Computed lattice parameter c and volume per atom for crystals of the NiAs type

This table lists 8 crystals of the NiAs type. For each one it gives the lattice parameter c and volume per atom. All values were calculated with PET-MAD-S 1.6 in UPET 0.3.1.

```
crystal   c (Å)  volume per atom (Å³)
LaTe     7.9877                 35.04
YTe      7.5535                 29.76
ScTe     6.8490                 25.76
InGe     6.3912                 24.04
PtSe     5.5105                 18.82
PtSi     5.3235                 15.83
MoP      6.4619                 14.31
NiAs     4.9719                 14.03
```

Which crystal has the largest volume per atom? That's LaTe, at 35.04 Å³. The smallest belongs to NiAs, at 14.03 Å³. Now compare the volume per atom with the lattice parameter c. A larger volume per atom mostly comes with a larger lattice parameter c. The trend isn't perfect. Compare PtSe with MoP. Volume per atom: 18.82 Å³ and 14.31 Å³. Lattice parameter c: 5.5105 Å and 6.4619 Å. So PtSe has the larger volume per atom, but its lattice parameter c is smaller. Compare MoP and NiAs. The volume per atom is almost the same, 14.31 Å³ and 14.03 Å³. The lattice parameter c isn't: 6.4619 Å against 4.9719 Å.